## The band gaps of crystals of three elements

Calculated values of the band gaps are given below for 9 crystals of three elements. They were obtained with r2SCAN, using GPAW 26.7.0. The geometries had been obtained in advance by relaxation with PBEsol. No calculation enters the mean atomic mass, which is fixed by the formula of each crystal.

```json
[
  {"crystal": "Ti2In3Au3 (Amm2)", "mean atomic mass (u)": 128.9, "band gap (eV)": 0.0},
  {"crystal": "Si2Ge9C5 (Pm)", "mean atomic mass (u)": 48.1, "band gap (eV)": 0.0},
  {"crystal": "LiAgSe (P2_1)", "mean atomic mass (u)": 64.6, "band gap (eV)": 0.3},
  {"crystal": "YGaN2 (P-4m2)", "mean atomic mass (u)": 46.7, "band gap (eV)": 0.8},
  {"crystal": "TaNbO5 (I4mm)", "mean atomic mass (u)": 50.6, "band gap (eV)": 1.7},
  {"crystal": "VInO4 (I4_1/a)", "mean atomic mass (u)": 38.3, "band gap (eV)": 2.0},
  {"crystal": "Zn3BeS4 (P3m1)", "mean atomic mass (u)": 41.7, "band gap (eV)": 3.3},
  {"crystal": "TiSi2O6 (C222)", "mean atomic mass (u)": 22.2, "band gap (eV)": 4.7},
  {"crystal": "ZnAl2O4 (spinel)", "mean atomic mass (u)": 26.2, "band gap (eV)": 4.7}
]
```

The mean atomic mass and the band gap are broadly related in the opposite sense, a higher mean atomic mass usually going with a smaller band gap. The tendency does not hold for LiAgSe and Si2Ge9C5. Here LiAgSe has the higher mean atomic mass (64.6 u, against 48.1 u for Si2Ge9C5), but its band gap, 0.3 eV, is larger than the 0.0 eV found for Si2Ge9C5.